Here we look at 14 point defects in crystals that contain selenium. For each of them the table gives the change in volume per atom, distance to the site's neighbours and maximum gap near the Fermi level, calculated with PBE+D3(BJ) in GPAW.

\begin{tabular}{lrrrrr}
\hline
crystal & crystal structure & defect & change in volume (\%) & mean distance to neighbours (Å) & max. gap near the Fermi level (eV) \\
\hline
Ga4Se3S & P3m1 & 25\% Zn, +2\% biaxial strain in the (0001) plane & -3.3 & 2.3376 & 0.46 \\
ZrSeS & C2/m & 25\% N & -3.1 & 2.0533 & 0.43 \\
GaInSeS & Cm & Cl-doped, cell of 36 atoms & -2.3 & 2.7612 & 0.72 \\
Mo2TeSe3 & Pmm2 & 8.33\% As & -1.5 & 2.5354 & 0.29 \\
WMo3Se5S3 & P3m1 & 6.67\% As & -0.8 & 2.5269 & 0.61 \\
GaSe & P-6m2 & Si-doped, +1\% biaxial strain in the (0001) plane, cell of 32 atoms & -0.6 & 2.4011 & 0.37 \\
WSe2 & P6\_3/mmc & 6.25\% Br, +1\% biaxial strain in the (0001) plane & 0.1 & 2.6359 & 0.60 \\
WMoSeS3 & Pm & Br-doped, cell of 24 atoms & 0.1 & 2.6296 & 0.59 \\
Ga3InSe3S & P3m1 & 8.33\% Hg & 0.3 & 2.6239 & 0.56 \\
Al2Se2BrCl & Pmm2 & 6.25\% Sb, −1.2\% biaxial strain in the (001) plane & 1.0 & 2.6797 & 0.51 \\
W3MoSe8 & P-6m2 & I-doped, cell of 36 atoms & 1.1 & 2.7743 & 0.31 \\
Sb2TeSe2 & R3m & 25\% I, −1\% biaxial strain in the (0001) plane & 1.6 & 3.1319 & 0.28 \\
WSeS & P-6m2 & Te-doped, cell of 24 atoms & 2.9 & 2.7059 & 0.78 \\
Ga2SeS & R3m & Te-doped, cell of 28 atoms & 3.0 & 2.6482 & 1.06 \\
\hline
\end{tabular}

If we compare the maximum gap near the Fermi level with the change in volume per atom, no clear pattern appears in this set of crystals. The 8 crystals that contain sulfur have a mean maximum gap near the Fermi level of 0.65 eV, while the others average 0.39 eV.